Listed below are the elastic constant C12, volume per atom, elastic constant C44 and elastic constant C13 of 13 crystals that contain indium. All values were calculated at the PET-OMAD-S+D3(BJ) level, with UPET used throughout.

| crystal | structure | C12 (GPa) | volume per atom (Å³) | C44 (GPa) | C13 (GPa) |
|---|---|---|---|---|---|
| In5BiSb4 | R3m | 29.1 | 34.0 | 17 | 24 |
| Ga2InSb3 | P3m1 | 34.0 | 29.4 | 20 | 29 |
| In2SbP | P3m1 | 42.9 | 28.8 | 16 | 33 |
| AlIn2As3 | P3m1 | 44.9 | 25.6 | 24 | 38 |
| Ga5In2P7 | R3m | 51.7 | 21.0 | 33 | 44 |
| GaInAsN | P3m1 | 72.5 | 18.4 | 24 | 62 |
| YAl2InN4 | R3m | 140.9 | 10.6 | 114 | 67 |
| Al2GaIn2N5 | R3m | 110.7 | 12.4 | 62 | 94 |
| AlGaIn4N6 | P3m1 | 112.5 | 13.7 | 50 | 100 |
| Sc2GaIn2N5 | R3m | 146.3 | 11.1 | 90 | 112 |
| Sc2AlIn2N5 | R3m | 136.3 | 10.9 | 102 | 115 |
| YInN2 | I4_1/amd | 78.5 | 13.2 | 106 | 116 |
| LuInN2 | I4_1/amd | 83.6 | 12.4 | 150 | 143 |

A tendency is observed for the elastic constant C12 to be lower where the volume per atom is larger. A departure from this tendency is seen for AlGaIn4N6 and LuInN2. Although the volume per atom of AlGaIn4N6 (13.7 Å³) is larger than that of LuInN2 (12.4 Å³), its elastic constant C12 is higher, at 112.5 GPa against 83.6 GPa.

A mean volume per atom of 30.7 Å³ is obtained for the 3 crystals that contain antimony, compared with 14.9 Å³ for the rest. The largest volume per atom in the table is found for In5BiSb4 (34.0 Å³), and the smallest for YAl2InN4 (10.6 Å³).